Computed cohesive energy and bulk modulus of crystals of two elements

For 10 crystals of two elements, the cohesive energy and bulk modulus given below were computed with the unnamed code at the LDA level. The mean atomic mass requires no calculation and is obtained from the chemical formula.

```
crystal,cohesive energy (eV/atom),bulk modulus (GPa),mean atomic mass (u)
WB (Cmcm),9.1,374,97.33
MoP (P-6m2),7.0,242,63.46
NiAl (CsCl type),5.8,186,42.84
LuSi (Cmcm),6.0,110,101.53
Ge3Si (I4/mmm),4.4,79,61.49
InAs (Fm-3m),3.6,77,94.87
ZnSe (F-43m),3.4,72,72.18
SnGe3 (I4/mmm),4.2,71,84.15
GaSb (Immm),3.5,66,95.74
BiTe (R-3m),3.5,48,168.29
```

The bulk modulus generally follows the cohesive energy, being higher in crystals whose cohesive energy is higher. One departure from the trend concerns GaSb and ZnSe: the cohesive energy of GaSb is higher (3.5 eV/atom versus 3.4 eV/atom), yet its bulk modulus (66 GPa) is lower than that of ZnSe (72 GPa). Among the crystals considered, WB has the highest bulk modulus (374 GPa), while BiTe has the lowest (48 GPa).